# Point defects in crystals that contain iron, calculated maximum atomic spin moment, substitution energy, density of states near the Fermi level and distance to the site's neighbours

For 10 point defects in crystals that contain iron, the maximum atomic spin moment, substitution energy, density of states near the Fermi level and distance to the site's neighbours were computed at the r2SCAN level in the unnamed plane-wave code and are listed here.

```
crystal  crystal structure                      defect  max. spin moment of an atom (μB)  substitution energy (eV)  DOS within 0.4 eV of the Fermi level (states/eV per atom)  mean distance to neighbours (Å)
MnFe2O4             spinel  Pt-doped, cell of 28 atoms                             4.264                       2.5                                                      0.289                           2.0325
FeNiPt2             P4/mmm  Cu-doped, cell of 32 atoms                             3.485                       0.4                                                      0.584                           2.6873
FeNi3           Cu3Au type  Zr-doped, cell of 32 atoms                             3.298                      -0.3                                                      0.573                           2.5837
FeCo2Ge            Heusler  Si-doped, cell of 32 atoms                             3.155                      -0.8                                                      0.250                           2.4303
Fe2As               P4/nmm  Pt-doped, cell of 24 atoms                             2.999                      -0.1                                                      0.565                           2.6621
Fe                     fcc  Al-doped, cell of 27 atoms                             2.923                      -0.9                                                      0.814                           2.5736
FeCo3               P4/mmm  Pt-doped, cell of 32 atoms                             2.917                       0.1                                                      0.746                           2.5319
Fe2CoGe              F-43m  Si-doped, cell of 32 atoms                             2.889                      -0.8                                                      0.608                           2.4235
GaFe3             P6_3/mmc  Co-doped, cell of 24 atoms                             2.709                      -0.2                                                      0.589                           2.5667
AlFe3                Fm-3m  Ge-doped, cell of 32 atoms                             2.653                       0.4                                                      0.768                           2.4926
```

Of the crystals in the table, Al-doped Fe had the highest density of states near the Fermi level (0.814 states/eV per atom) and Si-doped FeCo2Ge the lowest density of states near the Fermi level (0.250 states/eV per atom). On the whole, the maximum atomic spin moment tended to be smaller where the density of states near the Fermi level was higher. An exception to this was found in Al-doped Fe compared with Co-doped GaFe3: 0.814 states/eV per atom against 0.589 states/eV per atom for the density of states near the Fermi level, which is higher for Al-doped Fe, but 2.923 μB against 2.709 μB for the maximum atomic spin moment, which is larger for Al-doped Fe. Although their densities of states near the Fermi level were close, 0.584 states/eV per atom for Cu-doped FeNiPt2 and 0.589 states/eV per atom for Co-doped GaFe3, the maximum atomic spin moment differed clearly: 3.485 μB against 2.709 μB.

All defects were treated as neutral. Their energies refer to atoms exchanged with the pure elements.